The following 9 niobium vacancies were calculated with LDA. The program was GPAW. The table shows their defect formation energy and density of states near the Fermi level.

| crystal | crystal structure | defect | defect formation energy (eV) | DOS within 0.4 eV of the Fermi level (states/eV per atom) |
|---|---|---|---|---|
| TaNbN2 | P-6m2 | Nb vacancy, cell of 35 atoms | 4.11 | 0.215 |
| Ta2NbC3 | P-3m1 | Nb vacancy, cell of 23 atoms | 4.98 | 0.278 |
| NbSi2 | I4/mmm | Nb vacancy, cell of 26 atoms | 3.11 | 0.446 |
| Hf3Nb2Ga3 | P6_3/mcm | Nb vacancy, cell of 31 atoms | 3.35 | 0.681 |
| TaNbC | P2/m | Nb vacancy, cell of 23 atoms | 5.28 | 0.510 |
| NbAlRu2 | Heusler | Nb vacancy, cell of 31 atoms | 4.63 | 0.435 |
| HfNbCN | R3m | Nb vacancy, cell of 27 atoms | 3.97 | 0.251 |
| NbReB4 | P-6m2 | Nb vacancy, cell of 47 atoms | 5.03 | 0.316 |
| NbSiC2 | P6_3mc | Nb vacancy, cell of 31 atoms | 3.89 | 0.284 |

No clear connection between the defect formation energy and the density of states near the Fermi level can be seen here. The density of states near the Fermi level spans a range from 0.215 states/eV per atom for the Nb vacancy in TaNbN2 to 0.681 states/eV per atom for the Nb vacancy in Hf3Nb2Ga3. We treat neutral defects only. The energies assume that atoms are exchanged with the pure elements.